### Calculated density and volume per atom of crystals of two elements

Listed below are 9 crystals of two elements together with their density and volume per atom, as calculated with PBEsol using VASP 6.6.1. The mean atomic mass in the table is not a calculated result but follows directly from the chemical formula.

<table>
<tr><th>crystal</th><th>density (g/cm³)</th><th>volume per atom (Å³)</th><th>mean atomic mass (u)</th></tr>
<tr><td>Mg5In (P-62m)</td><td>2.9</td><td>22.33</td><td>39.4</td></tr>
<tr><td>Si7Ge5 (Cm)</td><td>3.7</td><td>21.07</td><td>46.6</td></tr>
<tr><td>SnO2 (C2/m)</td><td>5.9</td><td>14.16</td><td>50.2</td></tr>
<tr><td>Li3Bi (I4/mmm)</td><td>5.2</td><td>18.34</td><td>57.4</td></tr>
<tr><td>TmAl3 (Cu3Au type)</td><td>5.7</td><td>18.29</td><td>62.5</td></tr>
<tr><td>CuPd3 (Cmmm)</td><td>11.5</td><td>13.84</td><td>95.7</td></tr>
<tr><td>Nb3Cd (Pm-3n)</td><td>9.1</td><td>17.91</td><td>97.8</td></tr>
<tr><td>LuS (rock salt)</td><td>9.2</td><td>18.77</td><td>103.5</td></tr>
<tr><td>Rb3Bi (Fm-3m)</td><td>4.4</td><td>44.27</td><td>116.3</td></tr>
</table>

The largest volume per atom in the table belongs to Rb3Bi (44.27 Å³), the smallest to CuPd3 (13.84 Å³). The density and the volume per atom tend to move in opposite directions: where the density is higher, the volume per atom is mostly smaller. One counterexample is LuS, whose density of 9.2 g/cm³ is higher than that of SnO2 (5.9 g/cm³). Its volume per atom of 18.77 Å³ is nevertheless larger than the 14.16 Å³ found for SnO2. Density equals mean atomic mass over volume per atom, so the heavier atoms of LuS, 103.5 u on average against 50.2 u for SnO2, make it the denser crystal despite its larger volume per atom.